# Values of effective hole mass and effective electron mass for crystals of space group Cm

For each of 11 crystals of space group Cm, the table gives the effective hole mass and effective electron mass as calculated with r2SCAN+rVV10 in VASP. Before the calculations reported here, each structure was relaxed using r2SCAN.

| crystal | hole mass (mₑ) | electron mass (mₑ) |
|---|---|---|
| ZnHgSnTe3 | 0.54 | 0.370 |
| Cd3Te2S | 0.22 | 0.098 |
| Pb4TeSO10 | 1.72 | 0.554 |
| ZnCdHgTe3 | 0.13 | 0.056 |
| AlGa3InSb4As | 0.09 | 0.038 |
| Sc3AlInN5 | 0.53 | 0.462 |
| BiSbTe2S | 0.51 | 0.167 |
| CdCu2SiSeS3 | 0.53 | 0.186 |
| HfSi2Ge4SnO16 | 1.45 | 0.330 |
| Ga3AlN4 | 0.52 | 0.218 |
| Mg2ZnCd5O8 | 0.65 | 0.180 |

Extremes of effective hole mass: maximum 1.72 mₑ (Pb4TeSO10), minimum 0.09 mₑ (AlGa3InSb4As). Crystals with a larger effective electron mass tend to have a larger effective hole mass.

A deviation: Sc3AlInN5 has effective electron mass 0.462 mₑ and effective hole mass 0.53 mₑ, while Mg2ZnCd5O8 has effective electron mass 0.180 mₑ and effective hole mass 0.65 mₑ. Although the effective electron mass of Sc3AlInN5 is larger, its effective hole mass is smaller. The 3 crystals that contain oxygen have a mean effective hole mass of 1.27 mₑ, the remaining ones 0.38 mₑ.